The table below lists the formation energy, volume per atom and density of 10 crystals of space group Aem2. All values were calculated with PBEsol in VASP.

\begin{tabular}{lrrr}
\hline
crystal & formation energy (eV/atom) & volume per atom (Å³) & density (g/cm³) \\
\hline
ZnHg2PbTe4 & -0.15 & 35.487 & 6.93 \\
GaIn3Sb3As & -0.10 & 31.394 & 5.65 \\
CdAg2SnTe2Se2 & -0.16 & 30.038 & 5.94 \\
AlInAg2Se4 & -0.44 & 25.804 & 5.42 \\
CdCu2SnSe4 & -0.28 & 24.250 & 5.77 \\
Ag2GePbS4 & -0.19 & 23.696 & 5.46 \\
Ga2HgS4 & -0.55 & 22.126 & 5.02 \\
InCuO & -0.45 & 16.650 & 6.46 \\
Ti2Si3Ge & -0.42 & 14.433 & 4.84 \\
GaH3NF3 & -1.63 & 8.979 & 3.32 \\
\hline
\end{tabular}

Crystals with a larger volume per atom tended to have a higher formation energy as well. This did not hold for AlInAg2Se4 and Ag2GePbS4. The volume per atom of AlInAg2Se4 was larger, 25.804 Å³ against 23.696 Å³, yet its formation energy was lower, −0.44 eV/atom against −0.19 eV/atom. Ga2HgS4 and Ti2Si3Ge likewise went against the tendency. In our results Ga2HgS4 showed the larger volume per atom (22.126 Å³ versus 14.433 Å³) together with a lower formation energy (−0.55 eV/atom versus −0.42 eV/atom). GaIn3Sb3As had the highest formation energy of all the crystals, −0.10 eV/atom, whereas the formation energy of GaH3NF3 was the lowest, −1.63 eV/atom.